Minimum direct gaps of crystals that contain selenium

Table of minimum direct gaps for 15 crystals that contain selenium. The calculations were done in the unnamed plane-wave code with HSE06. Before these calculations, all structures had been relaxed with rVV10. The mean atomic mass is not a calculated result. It follows directly from the formula.

| crystal | structure | mean atomic mass (u) | minimum direct gap (eV) |
|---|---|---|---|
| WMo3Te3Se5 | P3m1 | 104 | 0.483 |
| GeSnTeSe | R3m | 99 | 0.778 |
| Zr3Se2S4 | P-3m1 | 62 | 1.754 |
| GeSe | Pnma | 76 | 1.480 |
| GeSnSe2 | Pmn2_1 | 87 | 1.353 |
| Ge4TeSeS2 | Pm | 70 | 1.291 |
| Ge3Se2S4 | P-3m1 | 56 | 1.066 |
| Sb2TeSe | P3m1 | 113 | 0.231 |
| Pb4TeSeS2 | Pm | 137 | 0.803 |
| InBiTe2Se | R3m | 132 | 0.775 |
| GeSe | wurtzite | 76 | 1.874 |
| Sn4TeSeS2 | Pm | 93 | 1.107 |
| ZrSn3Se8 | P-3m1 | 90 | 1.387 |
| Sb2Te2Se | R-3m | 116 | 0.203 |
| Sc2Ge2Se5 | P-3m1 | 70 | 1.246 |

The minimum direct gap runs from 0.203 eV for Sb2Te2Se up to 1.874 eV for GeSe (wurtzite). Roughly speaking, minimum direct gap runs against mean atomic mass: a higher mean atomic mass mostly goes with a smaller minimum direct gap. Not every pair follows it. For ZrSn3Se8 the mean atomic mass is 90 u and for Ge3Se2S4 it is 56 u, but the minimum direct gap of ZrSn3Se8 (1.387 eV) is larger than that of Ge3Se2S4 (1.066 eV).